**Calculated shear modulus and bulk modulus of crystals of space group R3 that contain sulfur**

The table lists the shear modulus and bulk modulus of 14 crystals of space group R3 that contain sulfur, calculated with PET-OMat-S in UPET 0.3.1.

```
crystal      shear modulus (GPa)  bulk modulus (GPa)
Ca2NbAlS6                     22                  44
Fe4Te7S                       69                 103
Fe4Te3S5                      88                 128
Al3GaS6                       44                  92
Y3Au3Se4S2                    13                  38
MgTiSb2S6                     16                  39
Na2TaNbS6                     14                  35
Pd4Se7S                       13                  79
GaIn3S6                       22                  72
Ni3SeS                        47                 117
Sc3AlGa4S12                   17                  70
Y3Au3SeS5                     12                  46
AlGa2InS6                     25                  80
Pd4Te3S5                      19                  80
```

There is a general trend in the table. When the shear modulus is higher, the bulk modulus is in most cases higher as well. Not every pair follows the tendency. Ca2NbAlS6 has the higher shear modulus (22 GPa, compared with 13 GPa for Pd4Se7S), yet its bulk modulus is lower (44 GPa, compared with 79 GPa). With 128 GPa, the bulk modulus of Fe4Te3S5 is the highest in the table. The bulk modulus of Na2TaNbS6, 35 GPa, is the lowest. Among the crystals, 3 contain tellurium. Their mean bulk modulus is 104 GPa, while the other crystals have a mean of 65 GPa.